Below are 13 crystals of three elements. Their mean nearest-neighbour distance, maximum zone-centre phonon frequency without LO shift and minimum optical phonon frequency come from calculations with PBE, run in SIESTA.

| crystal | structure | mean nearest-neighbour distance (Å) | max. phonon at Γ, no LO shift (cm⁻¹) | min. optical phonon at Γ (cm⁻¹) |
|---|---|---|---|---|
| SrAuBi | P6_3/mmc | 3.1025 | 125.31 | -36.5 |
| GeSnS2 | R-3m | 2.8026 | 225.11 | -83.3 |
| Hg2SeS | P-4m2 | 2.6368 | 226.76 | 17.4 |
| MnHgS2 | P-4m2 | 2.4582 | 290.16 | 28.8 |
| Ti4SeS7 | R3m | 2.4084 | 375.33 | 48.5 |
| ScIn3N4 | Pm-3m | 2.3468 | 471.21 | 110.7 |
| W3P2C | R32 | 2.3611 | 479.39 | 121.5 |
| MgZn3O4 | P3m1 | 1.9991 | 573.74 | 73.2 |
| RhAgO2 | R-3m | 2.0830 | 579.82 | 79.6 |
| Sr2ZnN2 | I4/mmm | 2.1414 | 634.53 | 109.5 |
| GaCuO2 | P6_3/mmc | 1.9119 | 722.63 | 47.9 |
| NbInO4 | Cmmm | 2.0244 | 755.96 | -114.6 |
| WSnO5 | I4mm | 1.8749 | 992.37 | -162.2 |

The maximum zone-centre phonon frequency without LO shift and the mean nearest-neighbour distance tend to move in opposite directions. A crystal with a higher maximum zone-centre phonon frequency without LO shift usually has a smaller mean nearest-neighbour distance. Not every pair fits. Compare Sr2ZnN2 (maximum zone-centre phonon frequency without LO shift 634.53 cm⁻¹, mean nearest-neighbour distance 2.1414 Å) with MgZn3O4 (maximum zone-centre phonon frequency without LO shift 573.74 cm⁻¹, mean nearest-neighbour distance 1.9991 Å). The maximum zone-centre phonon frequency without LO shift is higher for Sr2ZnN2, and yet the mean nearest-neighbour distance is larger. SrAuBi has the largest mean nearest-neighbour distance in the table, 3.1025 Å. At the other end, WSnO5 has the smallest mean nearest-neighbour distance, 1.8749 Å.

In this table, a negative phonon frequency stands for an imaginary one. An imaginary frequency means the structure is not stable in this form.